Computed values of net spin moments per atom for crystals that contain bromine

This table holds calculated net spin moments per atom for 12 crystals that contain bromine. I ran the calculations in Quantum ESPRESSO at the LDA level. The crystal structures come from an earlier relaxation with rev-vdW-DF2. I did not calculate the mean atomic mass. It follows directly from the formula of each crystal.

| crystal | structure | net moment per atom (μB) | mean atomic mass (u) |
|---|---|---|---|
| MnBr2 | rutile | 1.67 | 71.58 |
| CrBr2 | rutile | 1.33 | 70.60 |
| FeBr2 | CdI2 type | 1.33 | 71.88 |
| CrFeBr4 | Cm | 1.31 | 71.24 |
| CrBrO | Pmmn | 1.00 | 49.30 |
| CrSBr | Pmmn | 1.00 | 54.65 |
| VMnBr2N2 | P-6m2 | 0.86 | 48.95 |
| TiMnBr2O2 | Pmm2 | 0.83 | 49.10 |
| CrBr3 | R-3 | 0.75 | 72.93 |
| CrCoBr3Cl3 | R3 | 0.37 | 57.12 |
| NiSnBr6 | R3 | 0.25 | 82.10 |
| MnCrBr3Cl3 | R3 | 0.00 | 56.62 |

The net spin moment per atom of MnBr2, 1.67 μB, is the largest in the table, and that of MnCrBr3Cl3, 0.00 μB, is the smallest. Knowing the mean atomic mass of a crystal in this table tells little about its net spin moment per atom.